The table below lists the static permittivity, density and mean nearest-neighbour distance of 12 crystals of three elements, all calculated with PBE+D3(BJ) in the unnamed plane-wave code.

| crystal | structure | static relative permittivity | density (g/cm³) | mean nearest-neighbour distance (Å) |
|---|---|---|---|---|
| CaCdCl4 | P2/m | 6.3 | 3.10 | 2.68 |
| HfSiO4 | F-43m | 3.9 | 3.21 | 1.68 |
| La2I3Cl3 | Amm2 | 11.3 | 5.05 | 3.03 |
| SiGeS4 | P-4m2 | 8.6 | 2.98 | 2.20 |
| PtSnS4 | P3m1 | 15.0 | 5.95 | 2.48 |
| MoTeSe | R3m | 17.9 | 7.69 | 2.60 |
| Hf3SeS5 | P31m | 31.8 | 6.45 | 2.55 |
| CdH2O2 | P-3m1 | 8.0 | 4.86 | 1.24 |
| GeSiC2 | P-6m2 | 15.8 | 3.57 | 1.83 |
| ZrPI | P3m1 | 19.7 | 5.24 | 2.69 |
| ScTaCl8 | P2 | 6.5 | 3.17 | 2.34 |
| HfNCl | R-3m | 11.0 | 7.42 | 2.32 |

Of the crystals listed, Hf3SeS5 has the highest static permittivity (31.8) and HfSiO4 the lowest (3.9). The density and the static permittivity tend to rise together: a higher density mostly goes with a higher static permittivity.

The trend does not hold for HfSiO4 and SiGeS4. Although the density of HfSiO4 is higher (3.21 g/cm³ against 2.98 g/cm³), its static permittivity of 3.9 is lower than the 8.6 of SiGeS4. Compare also HfNCl with GeSiC2. Of the two, HfNCl has the higher density, 7.42 g/cm³ as opposed to 3.57 g/cm³, and yet the lower static permittivity, 11.0 as opposed to 15.8. The mean static permittivity is 18.5 among the 3 crystals that contain sulfur and 11.2 among those that do not.